**Calculated volume per atom, density and band gap across crystals of space group P3m1**

This table covers 9 crystals of space group P3m1. Its columns show the volume per atom, density and band gap. Each value is the result of a calculation with MS0, done in VASP 6.6.1.

| crystal | volume per atom (Å³) | density (g/cm³) | band gap (eV) |
|---|---|---|---|
| GaB2SbP2 | 16.6 | 4.59 | 0.73 |
| AlB2SbP2 | 16.8 | 3.83 | 0.89 |
| Zn2Cd2TeS3 | 24.7 | 4.88 | 0.00 |
| Zn2Hg2TeS3 | 24.7 | 6.34 | 0.00 |
| Al2InSb2As | 29.1 | 4.63 | 0.23 |
| GeSiC2 | 11.1 | 4.68 | 2.13 |
| Mg2Zn2TeS3 | 23.5 | 3.56 | 0.77 |
| Al2InSb2P | 28.1 | 4.37 | 0.26 |
| InB2SbP2 | 18.3 | 4.85 | 0.16 |

The band gap and the density tend to move in opposite directions. Where the band gap is larger, the density is usually lower. Not every crystal fits. GeSiC2 has a larger band gap than Al2InSb2P, 2.13 eV against 0.26 eV. Yet its density is higher, 4.68 g/cm³ against 4.37 g/cm³. The band gap drops steadily in the series AlB2SbP2 0.89 eV, GaB2SbP2 0.73 eV, InB2SbP2 0.16 eV. Each step replaces one element with the next one down the same group.